## Computed density of states near the Fermi level and defect formation energy of selected silicon vacancies

For 10 silicon vacancies, the density of states near the Fermi level and defect formation energy were calculated in VASP 6.6.1 with r2SCAN. The results are tabulated here.

| crystal | crystal structure | defect | DOS within 0.4 eV of the Fermi level (states/eV per atom) | defect formation energy (eV) |
|---|---|---|---|---|
| Si2Pb3C | I-4m2 | Si vacancy, cell of 29 atoms | 0.248 | -0.6 |
| Li2Si | R-3m | Si vacancy, cell of 23 atoms | 0.251 | 1.2 |
| Si3Sn | P-6m2 | Si vacancy (next to 1 Si and 3 Sn), cell of 31 atoms | 0.172 | 1.4 |
| ThSi | P6_3/mmc | Si vacancy, cell of 31 atoms | 0.397 | 2.0 |
| Co3Ni2Si10 | R-3m | Si vacancy (site 2 of 5), cell of 44 atoms | 0.234 | 2.1 |
| WMoSi2Ge2 | Amm2 | Si vacancy (next to 3 Ge, 3 Mo, 2 Si and 2 W), cell of 35 atoms | 0.308 | 2.3 |
| Cd3Os4Si3 | C2/m | Si vacancy (next to 2 Cd, 5 Os and 5 Si), cell of 29 atoms | 0.622 | 2.4 |
| TaW2Si6 | C2/m | Si vacancy (next to 5 Si, 3 Ta and 2 W), cell of 26 atoms | 0.317 | 2.8 |
| Ti2NbSi2 | P4/mbm | Si vacancy, cell of 29 atoms | 0.592 | 3.5 |
| Sc4Ir7Si6 | Im-3m | Si vacancy, cell of 33 atoms | 0.476 | 3.6 |

For the Si vacancy in Cd3Os4Si3 the density of states near the Fermi level is 0.622 states/eV per atom, the highest density of states near the Fermi level listed. For the Si vacancy in Si3Sn it is 0.172 states/eV per atom, the lowest density of states near the Fermi level listed. In most cases, the defect formation energy is higher where the density of states near the Fermi level is higher. The Si vacancy in Si2Pb3C runs against this: its density of states near the Fermi level is higher than that of the Si vacancy in Si3Sn (0.248 states/eV per atom against 0.172 states/eV per atom), yet its defect formation energy is lower (-0.6 eV against 1.4 eV). The density of states near the Fermi level of the Si vacancy in Si2Pb3C and of the Si vacancy in Li2Si is almost equal, 0.248 states/eV per atom against 0.251 states/eV per atom. The defect formation energy is not: -0.6 eV against 1.2 eV. Defects are neutral. Energies refer to atoms exchanged with the pure elements.